Computed volume per atom and maximum atomic spin moment for crystals of space group P2_1/c

This table lists the volume per atom and maximum atomic spin moment of 9 crystals of space group P2_1/c, calculated with PBE+U in VASP 6.6.1. No calculation is needed for the mean atomic mass, since the formula fixes it.

\begin{tabular}{lrrr}
\hline
crystal & volume per atom (Å³) & max. spin moment of an atom (μB) & mean atomic mass (u) \\
\hline
LiVF4 & 11.6 & 1.91 & 22 \\
Ca2NiWO6 & 11.9 & 1.80 & 42 \\
Sc2Fe4O9 & 12.0 & 4.25 & 30 \\
VNiSb2O6 & 12.7 & 1.79 & 45 \\
CoSn2P2O10 & 12.7 & 2.74 & 35 \\
Fe2Ni2Bi2O9 & 13.8 & 4.27 & 53 \\
Na2FeAgO3 & 15.1 & 4.16 & 37 \\
Cs2K2Co2O5 & 21.2 & 2.84 & 49 \\
Cs2KCoO3 & 23.0 & 2.92 & 59 \\
\hline
\end{tabular}

The mean atomic mass and the volume per atom mostly move together, so a higher mean atomic mass usually means a larger volume per atom. Ca2NiWO6 doesn't follow this tendency: its mean atomic mass is higher than that of CoSn2P2O10 (42 u against 35 u), yet its volume per atom is smaller (11.9 Å³ against 12.7 Å³).